Each of the 6 films with (001) faces in the table was calculated with optB86b-vdW in VASP 6.6.1, and the columns give the mean nearest-neighbour distance and density of states near the Fermi level that came out.

```
crystal                         film  mean nearest-neighbour distance (Å)  DOS within 0.2 eV of the Fermi level (states/eV per atom)
Cd3Ag2(001)  11 Å, Ag at the surface                               2.9107                                                        0.3
Cd(001)      11 Å, Cd at the surface                               3.1350                                                        0.4
Zn2Cd3(001)  11 Å, Zn at the surface                               2.9473                                                        0.5
Cr2WB3(001)    9 Å, W at the surface                               1.9691                                                        0.8
CrB(001)      9 Å, Cr at the surface                               1.9443                                                        0.8
Mn2Cd3(001)  11 Å, Mn at the surface                               2.8634                                                        0.8
```

If you compare two crystals from the table, the one with the higher density of states near the Fermi level usually has the smaller mean nearest-neighbour distance. The tendency does not hold for Cd(001) and Cd3Ag2(001). The density of states near the Fermi level of Cd(001) is higher, 0.4 states/eV per atom compared with 0.3 states/eV per atom, but its mean nearest-neighbour distance, 3.1350 Å, is larger than that of Cd3Ag2(001), 2.9107 Å.